## Computed distance to the site's neighbours, maximum gap near the Fermi level and change in volume per atom of point defects in crystals that contain arsenic

Below are calculated distance to the site's neighbours, maximum gap near the Fermi level and change in volume per atom for 10 point defects in crystals that contain arsenic. The calculations used PBEsol and ran in VASP.

\begin{tabular}{lrrrrr}
\hline
crystal & crystal structure & defect & mean distance to neighbours (Å) & max. gap near the Fermi level (eV) & change in volume (\%) \\
\hline
B6AsP5 & Cm & 6.67\% Si & 2.012 & 0.917 & 0.40 \\
BAs & zinc blende & Se-doped, cell of 32 atoms & 2.109 & 1.074 & 0.14 \\
Ca6As2Br3Cl3 & P-4m2 & Te-doped, cell of 28 atoms & 3.008 & 1.440 & 1.40 \\
Mg2AsI & P3m1 & 11.1\% Te, −0.75\% biaxial strain in the (0001) plane & 2.771 & 0.955 & 0.15 \\
AlIn3As2P2 & Pmm2 & 8.33\% Hg & 2.567 & 0.431 & -0.22 \\
AlGa2As3 & P3m1 & Te-doped, cell of 24 atoms & 2.703 & 0.494 & 3.03 \\
Al2SbAs & P-4m2 & Cd-doped, cell of 32 atoms & 2.680 & 0.477 & 0.81 \\
Al6Sb3As2P & P31m & Sn-doped, cell of 36 atoms & 2.738 & 0.229 & 1.15 \\
Cd2As3I & C2/c & 25\% Se & 2.664 & 0.622 & -2.94 \\
Al8AsP7 & Cm & 6.25\% Sn & 2.586 & 0.425 & 0.82 \\
\hline
\end{tabular}

There is no obvious pattern between the maximum gap near the Fermi level and the change in volume per atom in these data. 5 crystals in the table contain aluminium. Their mean maximum gap near the Fermi level is 0.411 eV. For the rest, it is 1.002 eV. The maximum gap near the Fermi level ranges from 0.229 eV for Sn-doped Al6Sb3As2P up to 1.440 eV for Te-doped Ca6As2Br3Cl3.